### Data: estimated Vickers hardness, Poisson's ratio and longitudinal speed of sound of crystals that contain indium

14 crystals that contain indium, estimated Vickers hardness, Poisson's ratio and longitudinal speed of sound. All values calculated with SevenNet-0 in SevenNet.

| crystal | structure | estimated Vickers hardness (GPa) | Poisson's ratio | longitudinal speed of sound (km/s) |
|---|---|---|---|---|
| AlGaInSb3 | Cm | 2.1 | 0.346 | 3.5 |
| In3SbAs2 | Cm | 2.1 | 0.345 | 3.3 |
| GaInSb2 | F-43m | 1.9 | 0.342 | 3.2 |
| Ga2InSb3 | Cm | 2.0 | 0.340 | 3.2 |
| Al2In2BP5 | Cm | 4.5 | 0.339 | 5.8 |
| Ga2InSb3 | Imm2 | 2.1 | 0.338 | 3.3 |
| Ga3InSb2AsP | Cm | 2.7 | 0.324 | 3.7 |
| AlIn2AsP2 | P3m1 | 3.3 | 0.322 | 4.4 |
| In6As5P | Cm | 2.7 | 0.317 | 3.6 |
| GaIn6As7 | R3m | 2.7 | 0.317 | 3.5 |
| GaInP2 | P-4m2 | 4.2 | 0.313 | 4.9 |
| GaIn2As2P | P3m1 | 3.3 | 0.311 | 4.0 |
| In2AsP | Pmn2_1 | 3.4 | 0.302 | 4.0 |
| AlIn5P6 | Cm | 4.4 | 0.289 | 4.8 |

As a tendency, estimated Vickers hardness is higher in crystals whose longitudinal speed of sound is higher. Compare AlIn2AsP2 and In2AsP: longitudinal speed of sound 4.4 km/s against 4.0 km/s, estimated Vickers hardness 3.3 GPa against 3.4 GPa. Here the higher longitudinal speed of sound comes with an estimated Vickers hardness that is lower.